This log entry collects the density, Poisson's ratio and elastic constant C13 of 9 crystals that contain lithium, calculated at the PET-OMat-S level in UPET 0.3.1. The column for mean atomic mass is fixed by each formula and was not calculated.

\begin{tabular}{lrrrrr}
\hline
crystal & structure & density (g/cm³) & Poisson's ratio & mean atomic mass (u) & C13 (GPa) \\
\hline
CsLiCl2 & P4/nmm & 3.0 & 0.33 & 53 & 5.16 \\
CsLiBrCl & P4/nmm & 3.3 & 0.32 & 64 & 5.79 \\
SrLi2Si2 & I4/mmm & 2.5 & 0.16 & 32 & 15.97 \\
LiAlS2 & R-3m & 2.5 & 0.22 & 25 & 20.93 \\
BaCaLi2As2 & P-3m1 & 3.9 & 0.21 & 57 & 23.51 \\
LiCdAgSiSe4 & I-4 & 4.7 & 0.32 & 71 & 30.38 \\
LiInS2 & I-42d & 3.3 & 0.30 & 46 & 31.30 \\
Li2ZrMoO6 & R3 & 4.5 & 0.25 & 30 & 65.41 \\
LiFe3Co3Si3Ge & R3m & 6.5 & 0.30 & 46 & 83.03 \\
\hline
\end{tabular}

There is a general tendency for a higher elastic constant C13 to come with a higher density. Not every pair follows the tendency. The elastic constant C13 of LiAlS2 is higher than that of CsLiBrCl (20.93 GPa versus 5.79 GPa), while its density of 2.5 g/cm³ is lower than the 3.3 g/cm³ of CsLiBrCl. At the top of the range sits LiFe3Co3Si3Ge, with an elastic constant C13 of 83.03 GPa. CsLiCl2 is at the bottom with 5.16 GPa.